This table holds calculated values of the mean nearest-neighbour distance and density for 16 crystals that contain titanium. The calculations were done in VASP at the PBEsol+U level.

```
crystal                    mean nearest-neighbour distance (Å)  density (g/cm³)
HfTiSi2O8 (Immm)                                          1.84            5.854
TiO2 (Fd-3m)                                              1.84            1.730
HfTiN2O (I4mm)                                            1.94            5.656
TiIrO4 (P2_1/c)                                           1.96            7.854
LuTiAl2O6 (P4/mmm)                                        1.96            6.500
TiWO4 (I-4m2)                                             1.96            7.407
TiO2 (P4_2/mnm)                                           1.97            4.146
NaTi2BiO6 (R3)                                            2.02            5.947
HfTiPb2O6 (I4mm)                                          2.08            9.300
SrTiO3 (I4/mcm)                                           2.10            5.030
KLaTi2O6 (Amm2)                                           2.10            5.123
SrTiO3 (cubic perovskite)                                 2.12            5.046
Ti2Pb2O5 (P4/mmm)                                         2.14            7.959
BaSrTi2O6 (Fm-3m)                                         2.15            5.538
BaTiO3 (cubic perovskite)                                 2.17            6.038
Ba2TiSnO6 (Fm-3m)                                         2.18            6.586
```

The mean nearest-neighbour distance does not follow the density in any clear way across this table.